Listed below are 10 crystals that contain indium with their density, Young's modulus and elastic constant C11. All values were calculated with PET-OMat-S, using UPET.

```
crystal,structure,density (g/cm³),Young's modulus (GPa),C11 (GPa)
ScAl2InN4,P3m1,4.33,192.1,255
ZrInIr4,F-43m,15.72,179.1,286
In2Fe3,R-3m,8.21,90.7,155
Ga2InSbP2,I-4m2,4.72,83.5,108
In2Pt,I4/mcm,11.13,67.9,124
Li4In2CoCu,R3m,5.15,61.7,94
Li4InH4,I4/m,2.54,58.5,55
In2Ni,I4/mcm,8.38,56.5,105
LiIn2AgS4,I-4,4.04,45.0,56
Li2InPTe,P4/mmm,4.35,41.6,74
```

Crystals with a higher density mostly have a higher elastic constant C11 as well. In2Ni and ScAl2InN4 are an exception. The density of In2Ni, 8.38 g/cm³, exceeds that of ScAl2InN4, 4.33 g/cm³, yet the elastic constant C11 of In2Ni is lower: 105 GPa against 255 GPa. The density hardly differs between ScAl2InN4 and Li2InPTe, 4.33 g/cm³ and 4.35 g/cm³. Their elastic constant C11 does: 255 GPa and 74 GPa.

Some of these crystals exist only on paper. Calculations of this sort do not show whether they can all be made.